# Crystals of three elements: volume per atom, minimum direct gap and density

For 13 crystals of three elements, the volume per atom, minimum direct gap and density below were calculated with PBE using VASP 6.6.1. The formula, not the calculation, gives the mean atomic mass.

```
crystal          structure  volume per atom (Å³)  mean atomic mass (u)  minimum direct gap (eV)  density (g/cm³)
Li4CuF5               R-3m                  8.96                 18.63                    0.977             3.45
MgMn2O4               Cmcm                  9.80                 28.31                    0.365             4.80
HfTi3O8               C2/m                 11.17                 37.51                    1.918             5.58
AlGaF6                 R-3                 12.00                 26.34                    5.766             3.64
RbNbO3    cubic perovskite                 13.48                 45.27                    1.953             5.58
NbInO4               I-4m2                 14.54                 45.29                    2.206             5.17
Ca3BN3              P4/mmm                 14.88                 24.72                    0.591             2.76
BaSnO3            P6_3/mmc                 17.05                 60.81                    2.514             5.92
NaNbSe2           P6_3/mmc                 20.76                 68.46                    1.174             5.48
Al2AsP              P2_1/m                 22.89                 39.96                    0.440             2.90
Cs3As5O9              P31m                 24.13                 53.96                    3.205             3.71
Pb5Se2S3              Imm2                 28.33                129.01                    0.516             7.56
Na3AuI4               R-3m                 33.00                 96.69                    1.431             4.87
```

Where the mean atomic mass is higher, the volume per atom is mostly larger as well. HfTi3O8 and Ca3BN3 run against the tendency. HfTi3O8 has the higher mean atomic mass, 37.51 u against 24.72 u, yet the smaller volume per atom, 11.17 Å³ against 14.88 Å³. The largest volume per atom belongs to Na3AuI4 (33.00 Å³), the smallest volume per atom to Li4CuF5 (8.96 Å³). Densities from PBE are usually slightly too low, since its volumes are usually slightly larger than measured.